Computed change in volume per atom and density of states near the Fermi level of point defects in crystals that contain titanium

We calculated the change in volume per atom and density of states near the Fermi level of 8 point defects in crystals that contain titanium with r2SCAN. The calculations were run in the unnamed plane-wave code, and the results are collected in the table below.

```
crystal       crystal structure                                           defect  change in volume (%)  DOS within 0.4 eV of the Fermi level (states/eV per atom)
ZrTi3Si8                   Amm2                                         12.5% Ge                   1.7                                                       0.27
TiS                     WC type                        V-doped, cell of 36 atoms                  −0.6                                                       0.31
HfTi2CN2                 I4/mmm                        B-doped, cell of 30 atoms                   1.1                                                       0.31
TiSi2                      Fddd  6.25% Sn, −3% biaxial strain in the (010) plane                   1.4                                                       0.32
TiAl3                    I4/mmm                                         4.17% Hg                   1.1                                                       0.39
Ti2Al9Ni2Cu2               P3m1                                           25% Co                  −0.1                                                       0.43
Ti10Si3Ge3                P-62m                       Al-doped, cell of 32 atoms                   0.8                                                       0.65
TiAl                     P4/mmm                                         12.5% Zr                   2.6                                                       0.78
```

- Of the crystals listed, TiAl with 12.5% Zr has the highest density of states near the Fermi level, at 0.78 states/eV per atom, and ZrTi3Si8 with 12.5% Ge has the lowest density of states near the Fermi level, at 0.27 states/eV per atom.
- No clear connection between the change in volume per atom and the density of states near the Fermi level can be seen in these data.
- For the 3 crystals that contain aluminium, the mean density of states near the Fermi level comes to 0.53 states/eV per atom. The remaining crystals give a mean of 0.37 states/eV per atom.